## Maximum atomic spin moment, degree of spin polarisation near the Fermi level and density of states near the Fermi level for a set of crystals that contain chromium

This section reports maximum atomic spin moment, degree of spin polarisation near the Fermi level and density of states near the Fermi level of 8 crystals that contain chromium, computed with r2SCAN in VASP. The calculations were performed on structures previously relaxed with PBE.

```
crystal        structure  max. spin moment of an atom (μB)  degree of spin polarisation (%)  DOS within 0.2 eV of the Fermi level (states/eV per atom)
NaCrN2             I-42d                              1.31                            100.0                                                       0.28
CrSe         zinc blende                              3.87                            100.0                                                       0.64
CrSe           NiAs type                              3.89                             98.2                                                       0.34
CrTeC             Pmn2_1                              2.71                             70.7                                                       0.31
ZrHfCr2N4           P2/m                              2.44                             64.1                                                       0.22
ZrHf2CrC4           C2/m                              2.32                             54.7                                                       0.27
ScCr5Sn2C2        I4/mmm                              2.98                             39.6                                                       0.79
BaSrCrBiSe6        F-43m                              2.92                             25.8                                                       0.78
```

A larger maximum atomic spin moment mostly goes with a higher density of states near the Fermi level in this set. A counterexample is CrSe (NiAs type) against ScCr5Sn2C2: its maximum atomic spin moment is larger (3.89 μB against 2.98 μB), but its density of states near the Fermi level of 0.34 states/eV per atom is lower than the 0.79 states/eV per atom of ScCr5Sn2C2.